I calculated the shear modulus, longitudinal speed of sound and minimum optical phonon frequency of 10 crystals that contain thorium with PBEsol, using VASP 6.6.1, and the values are collected below.

```
crystal              shear modulus (GPa)  longitudinal speed of sound (km/s)  min. optical phonon at Γ (cm⁻¹)
ThBi (NiAs type)                    26.2                               3.150                            80.87
ThSn3 (Cu3Au type)                  35.4                               3.641                            78.49
ThZn2 (P6/mmm)                      39.4                               3.772                           109.60
ThCu2 (P6/mmm)                      37.5                               3.825                           127.82
ThPt3 (Cu3Au type)                  55.2                               3.851                            96.92
ThNi2 (cubic Laves)                 45.7                               4.088                            92.47
ThRh3 (Cu3Au type)                  86.8                               4.832                           113.53
ThAl2 (P6/mmm)                      62.0                               5.013                           149.71
ThNi2Si2 (I4/mmm)                   80.8                               5.594                           104.64
ThAl8Pd4 (I4/mmm)                   74.9                               5.853                            49.67
```

As a tendency, I see a higher shear modulus in the crystals whose longitudinal speed of sound is higher. One exception is ThAl8Pd4: its longitudinal speed of sound is higher than that of ThRh3 (5.853 km/s against 4.832 km/s), yet its shear modulus is lower (74.9 GPa against 86.8 GPa). The longitudinal speed of sound ranges from 3.150 km/s for ThBi to 5.853 km/s for ThAl8Pd4.